# Films with (11-20) faces: calculated minimum direct gap, mean nearest-neighbour distance and electron affinity

Calculations with AM05 in SIESTA 5.4.2 supplied the minimum direct gap, mean nearest-neighbour distance and electron affinity shown here for 6 films with (11-20) faces.

```json
[
  {"crystal": "KYS2(11-20)", "crystal structure": "R-3m", "film": "6.1 Å", "minimum direct gap (eV)": 1.7, "mean nearest-neighbour distance (Å)": 2.763, "electron affinity (eV)": 2.21},
  {"crystal": "Ca2SbBr(11-20)", "crystal structure": "P-6m2", "film": "10.6 Å", "minimum direct gap (eV)": 1.3, "mean nearest-neighbour distance (Å)": 3.038, "electron affinity (eV)": 2.72},
  {"crystal": "LiTaO3(11-20)", "crystal structure": "R-3", "film": "10.5 Å", "minimum direct gap (eV)": 4.2, "mean nearest-neighbour distance (Å)": 1.916, "electron affinity (eV)": 2.82},
  {"crystal": "NaBiSeS(11-20)", "crystal structure": "R3m", "film": "8.2 Å", "minimum direct gap (eV)": 1.8, "mean nearest-neighbour distance (Å)": 2.688, "electron affinity (eV)": 2.94},
  {"crystal": "MgZnSe2(11-20)", "crystal structure": "P3m1", "film": "6.1 Å", "minimum direct gap (eV)": 2.7, "mean nearest-neighbour distance (Å)": 2.471, "electron affinity (eV)": 3.29},
  {"crystal": "GaIn2Sb3(11-20)", "crystal structure": "P3m1", "film": "9.0 Å", "minimum direct gap (eV)": 0.9, "mean nearest-neighbour distance (Å)": 2.751, "electron affinity (eV)": 3.67}
]
```

At 4.2 eV, the minimum direct gap of LiTaO3(11-20) is the largest listed. GaIn2Sb3(11-20) sits at the other end with 0.9 eV. Crystals with a larger mean nearest-neighbour distance mostly have a smaller minimum direct gap, though there are exceptions. Consider KYS2(11-20) and GaIn2Sb3(11-20). Although the mean nearest-neighbour distance of KYS2(11-20) is larger (2.763 Å against 2.751 Å), its minimum direct gap is larger: 1.7 eV against 0.9 eV.